Table of mean nearest-neighbour distance, elastic constant C44 and elastic constant C33 for crystals of space group P4/mmm

Here you will find 13 crystals of space group P4/mmm, each with its mean nearest-neighbour distance, elastic constant C44 and elastic constant C33 as calculated in UPET at the PET-OMat-S level.

\begin{tabular}{lrrr}
\hline
crystal & mean nearest-neighbour distance (Å) & C44 (GPa) & C33 (GPa) \\
\hline
Co5NiRu2 & 2.50 & 162.79 & 230 \\
HfVCN & 2.15 & 162.57 & 668 \\
Nb3Co12W & 2.54 & 155.62 & 313 \\
TaCrC2 & 2.16 & 122.45 & 548 \\
ZrCrCN & 2.17 & 118.31 & 548 \\
Al6CoNi4Pt & 2.51 & 109.01 & 211 \\
Al6CoPtRu4 & 2.57 & 108.16 & 312 \\
V2FePd & 2.53 & 78.30 & 292 \\
Al4CuRh & 2.54 & 43.19 & 204 \\
Nb2Cu & 2.61 & 41.61 & 159 \\
LaFeSO2 & 2.26 & 29.83 & 217 \\
La2CuAu & 3.21 & 17.65 & 87 \\
LaPd2As2 & 2.73 & 12.14 & 144 \\
\hline
\end{tabular}

The largest mean nearest-neighbour distance belongs to La2CuAu, and the smallest to HfVCN. Crystals with a larger mean nearest-neighbour distance mostly have a lower elastic constant C33. It does not hold for Nb3Co12W and LaFeSO2. Here the crystal with the larger mean nearest-neighbour distance, Nb3Co12W (2.54 Å against 2.26 Å), is also the one whose elastic constant C33 is higher (313 GPa against 217 GPa). Likewise, Al6CoPtRu4 does not follow the pattern relative to Al6CoNi4Pt. Its mean nearest-neighbour distance is larger (2.57 Å, compared with 2.51 Å for Al6CoNi4Pt), and yet its elastic constant C33 of 312 GPa is higher than the value of 211 GPa for Al6CoNi4Pt.